### Table of band gap on the k-point mesh and maximum atomic spin moment for crystals that contain potassium

Calculated values of the band gap on the k-point mesh and maximum atomic spin moment for 11 crystals that contain potassium are collected in the table. The calculations used PBE+U in VASP. Zero stands for any gap under 0.1 eV. Only the formula is needed for the mean atomic mass, so it does not depend on the calculations.

```
crystal	structure	gap on the k-point mesh (eV)	max. spin moment of an atom (μB)	mean atomic mass (u)
KMn2Mo2O10	C2/m	0.23	3.8	33
K2CrAgF6	Fm-3m	2.71	2.9	35
KBaCoO3	Cmce	1.63	2.9	47
K3Li2VF9	Amm2	0.00	1.6	24
K4Fe3NiF12	Im-3m	3.34	3.8	31
RbK3EuBr6	R-3c	2.49	6.7	76
K2CrSi3O9	P1	1.22	2.1	24
K2Co2Si2O7	P-31m	0.13	2.7	28
KMgMnF6	Imma	2.02	3.8	26
K4NiCuF8	P4/mmm	0.00	1.9	31
KLi2FeO3	Cmcm	3.09	4.1	22
```

A larger maximum atomic spin moment mostly goes with a larger band gap on the k-point mesh in this table. Compare RbK3EuBr6 with K4Fe3NiF12. The maximum atomic spin moment of RbK3EuBr6 is larger (6.7 μB against 3.8 μB), while its band gap on the k-point mesh is smaller (2.49 eV against 3.34 eV). Another case to look at is KMn2Mo2O10 compared with K2CrAgF6. Although KMn2Mo2O10 has the larger maximum atomic spin moment of the two, at 3.8 μB against 2.9 μB, its band gap on the k-point mesh is smaller: 0.23 eV for KMn2Mo2O10, 2.71 eV for K2CrAgF6.